For this table we took 8 crystals of four elements and ran rVV10 calculations in the unnamed code to get their density and minimum direct gap. The mean atomic mass was simply worked out from each formula and was not part of the calculated results.

| crystal | density (g/cm³) | minimum direct gap (eV) | mean atomic mass (u) |
|---|---|---|---|
| SiH9C3Cl (P2_1/m) | 1.210 | 5.6 | 8 |
| H2C4SN (P2_1/c) | 1.737 | 2.8 | 12 |
| H2C11OF4 (P-1) | 1.984 | 1.9 | 13 |
| Hf2Sn2SeS7 (P3m1) | 5.258 | 1.1 | 75 |
| Zr2Sn2SeS7 (P3m1) | 4.209 | 1.1 | 60 |
| SrPbPCl (Pmm2) | 3.864 | 1.0 | 90 |
| SrPbPBr (Pmm2) | 4.092 | 1.0 | 101 |
| Fe2As2Br3N3 (P1) | 4.070 | 0.5 | 54 |

The largest minimum direct gap in the table belonged to SiH9C3Cl (5.6 eV), and the smallest minimum direct gap belonged to Fe2As2Br3N3 (0.5 eV). Crystals whose mean atomic mass was higher usually had a minimum direct gap that was smaller, with some exceptions. One exception was Hf2Sn2SeS7 against Fe2As2Br3N3. Hf2Sn2SeS7 had the higher mean atomic mass (75 u against 54 u), yet its minimum direct gap was larger, 1.1 eV against 0.5 eV. Among the 3 crystals that contain carbon, the average minimum direct gap was 3.4 eV, against 0.9 eV among all the others.